Calculations with r2SCAN in the unnamed plane-wave code yield the volume per atom and density for 10 crystals of space group Pm-3m that contain germanium. These values make up the table. The mean atomic mass is not a result of the calculations. It follows directly from the formula.

| crystal | mean atomic mass (u) | volume per atom (Å³) | density (g/cm³) |
|---|---|---|---|
| Si4GeSn3 | 67.6 | 21.15 | 5.311 |
| Ca3GeS | 45.0 | 28.64 | 2.608 |
| Ge | 72.6 | 19.24 | 6.269 |
| Ca3GeAs | 53.6 | 32.74 | 2.717 |
| Ca3GeP | 44.8 | 30.93 | 2.403 |
| Sr3GeO | 70.3 | 25.67 | 4.547 |
| Ti3AlGe | 48.6 | 20.13 | 4.013 |
| Ca3GeO | 41.8 | 20.82 | 3.331 |
| Ge3SnSe4 | 81.6 | 23.60 | 5.739 |
| Ca3GeN | 41.4 | 22.00 | 3.123 |

Of all crystals in the table, Ca3GeAs has the largest volume per atom, at 32.74 Å³. The smallest volume per atom belongs to Ge, at 19.24 Å³. The volume per atom and the density broadly run in opposite directions. Compare Ge3SnSe4 with Ti3AlGe. The volume per atom is 23.60 Å³ for Ge3SnSe4 and 20.13 Å³ for Ti3AlGe. The density, however, is 5.739 g/cm³ for Ge3SnSe4 and 4.013 g/cm³ for Ti3AlGe, so it is higher for Ge3SnSe4. Of the two crystals, Ge3SnSe4 has the larger volume per atom. It is nonetheless the denser one. The reason is the mean atomic mass, which is 81.6 u for Ge3SnSe4 and 48.6 u for Ti3AlGe. The heavier atoms more than offset the extra volume. Similar volumes per atom need not mean similar densities. For Si4GeSn3 and Ca3GeO the volume per atom is 21.15 Å³ and 20.82 Å³, while the density is 5.311 g/cm³ and 3.331 g/cm³.